We calculated the volume per atom and minimum direct gap of 11 crystals of space group P4/mmm with PBE in GPAW 26.7.0. The results are collected in the table. Only the chemical formula is needed for the mean atomic mass, so it is not a result of the calculations.

```
crystal     volume per atom (Å³)  mean atomic mass (u)  minimum direct gap (eV)
AlH2F                      10.72                 12.00                    3.813
Na4H3F                     13.71                 14.25                    4.655
CaMgF4                     12.19                 23.40                    6.249
MgZrAl2O6                   9.81                 26.55                    2.626
BaTiAl2O6                  10.65                 33.52                    0.840
NaCuO                      14.68                 34.18                    1.371
Ti2Ge3SnO9                 12.23                 38.42                    2.113
TiSiPb2O6                  11.50                 58.63                    1.480
TaBrO2                     20.11                 73.21                    2.013
RbGeIBr2                   37.05                 88.96                    0.426
CsSnBr2Cl                  39.20                 89.38                    0.645
```

In general, the volume per atom is larger where the mean atomic mass is higher. BaTiAl2O6 and Na4H3F run against this tendency. The mean atomic mass is 33.52 u for BaTiAl2O6 and 14.25 u for Na4H3F, but the volume per atom of BaTiAl2O6, 10.65 Å³, is smaller than that of Na4H3F, 13.71 Å³.

The mean volume per atom is 32.12 Å³ for the 3 crystals that contain bromine and 11.94 Å³ for all others. Among these crystals, the volume per atom is largest for CsSnBr2Cl, at 39.20 Å³, and smallest for MgZrAl2O6, at 9.81 Å³.